## Overview of films with (11-20) faces with calculated minimum direct gap and electron affinity

Below are 6 films with (11-20) faces, each with its minimum direct gap and electron affinity as calculated with WC in GPAW. A relaxation with HSE06 precedes these calculations and supplies the crystal structures.

```
crystal           crystal structure    film  minimum direct gap (eV)  electron affinity (eV)
GaBiTeO6(11-20)                P312  10.4 Å                    2.316                     4.8
CsIBr2(11-20)                  R-3m   6.4 Å                    2.248                     4.1
GaSiO3(11-20)                 P-31m   9.4 Å                    3.253                     4.1
AlBPN(11-20)                   P3m1   4.7 Å                    1.524                     4.0
MgZn2P2(11-20)                P-3m1   7.8 Å                    0.869                     3.8
MgSnPbSe3(11-20)               P3m1   8.3 Å                    1.532                     3.5
```

Of all entries, GaSiO3(11-20) reaches the largest minimum direct gap (3.253 eV), while MgZn2P2(11-20) shows the smallest (0.869 eV). Ranking the crystals by electron affinity and by minimum direct gap gives broadly similar orders, with a larger electron affinity usually meaning a larger minimum direct gap. Counter to this tendency, the minimum direct gap of GaBiTeO6(11-20) (2.316 eV) is smaller than that of GaSiO3(11-20) (3.253 eV), even though the electron affinity of GaBiTeO6(11-20) is larger (4.8 eV vs 4.1 eV).